## Point defects in crystals that contain tin and their outward shift of the neighbours and maximum shift of a host atom

We used VASP 6.6.1 with PBEsol to calculate the outward shift of the neighbours and maximum shift of a host atom of 14 point defects in crystals that contain tin. The table shows the values.

```
crystal      crystal structure                                      defect  mean outward shift of neighbours (Å)  max. shift of a host atom (Å)
SnPbSeS                    R3m         Sn-on-Pb antisite, cell of 28 atoms                                -0.051                            0.1
SiGeSnN4                    Pm  Sn vacancy (site 1 of 2), cell of 27 atoms                                 0.634                            0.9
MgCuSn            half-Heusler         Mg-on-Sn antisite, cell of 24 atoms                                 0.046                            0.0
Mg2Sn             antifluorite                Sn vacancy, cell of 23 atoms                                -0.102                            0.1
SnSe                 rock salt         Sn-on-Se antisite, cell of 32 atoms                                 0.020                            0.0
CuAuSn                  I4/mmm         Au-on-Cu antisite, cell of 30 atoms                                 0.054                            0.1
Si3Ge2SnC2                P3m1  Ge vacancy (site 1 of 2), cell of 31 atoms                                -0.508                            0.6
SnPb3TeSe2S               Pmmm          Pb-on-S antisite, cell of 32 atoms                                 0.108                            0.1
SiSn                      Imm2  Si vacancy (site 1 of 3), cell of 29 atoms                                -0.294                            0.5
InCuSn2P4                  I-4  Sn vacancy (site 1 of 2), cell of 31 atoms                                -0.283                            0.3
SnPbTe2                   R-3m         Sn-on-Pb antisite, cell of 28 atoms                                -0.051                            0.1
Zr2SnC                P6_3/mmc                Sn vacancy, cell of 31 atoms                                -0.008                            0.1
Li2WSnO6                    R3                 W vacancy, cell of 39 atoms                                 0.219                            0.4
SnPb2S3                  P-3m1                Sn vacancy, cell of 23 atoms                                 0.054                            0.1
```

At 0.634 Å, the outward shift of the neighbours of the Sn vacancy in SiGeSnN4 is the largest in the set. The outward shift of the neighbours of the Ge vacancy in Si3Ge2SnC2 is the smallest, at -0.508 Å. The outward shift of the neighbours and the maximum shift of a host atom show no clear relation in this table.